The 12 films with (110) faces considered here were each calculated with PBE, using VASP 6.6.1, and their surface energy and ionisation energy are collected in the table.

```
crystal          crystal structure    film  surface energy (J/m²)  ionisation energy (eV)
HfSnO4(110)                   C2/m  11.3 Å                   0.84                    7.21
Ta2O5(110)                    Cmmm  11.1 Å                   0.58                    6.51
ZnS(110)               zinc blende   3.8 Å                   0.31                    6.13
ZnO(110)               zinc blende   8.2 Å                   0.89                    5.93
AlInSbAs(110)               P222_1   4.4 Å                   0.35                    5.15
SiSnC2(110)                  I-42d   6.7 Å                   2.23                    4.99
Sb4Te3Se3(110)                C2/m  14.0 Å                   0.17                    4.95
InAs(110)              zinc blende   8.7 Å                   0.44                    4.90
PbSe(110)                rock salt  13.1 Å                   0.28                    4.70
SnS(110)                 rock salt   8.1 Å                   0.11                    4.66
MgPb2Te2Se(110)               I4mm   6.3 Å                   0.11                    4.59
PbS(110)                 rock salt  12.7 Å                   0.28                    4.59
```

Crystals that contain oxygen, 3 in number, show a mean ionisation energy of 6.55 eV, while the others show 4.96 eV. For most pairs of crystals in the table, the one with the higher surface energy also has the higher ionisation energy. An exception is SiSnC2(110). Its surface energy (2.23 J/m²) is higher than that of Ta2O5(110) (0.58 J/m²), yet its ionisation energy, 4.99 eV, is lower than the 6.51 eV of Ta2O5(110).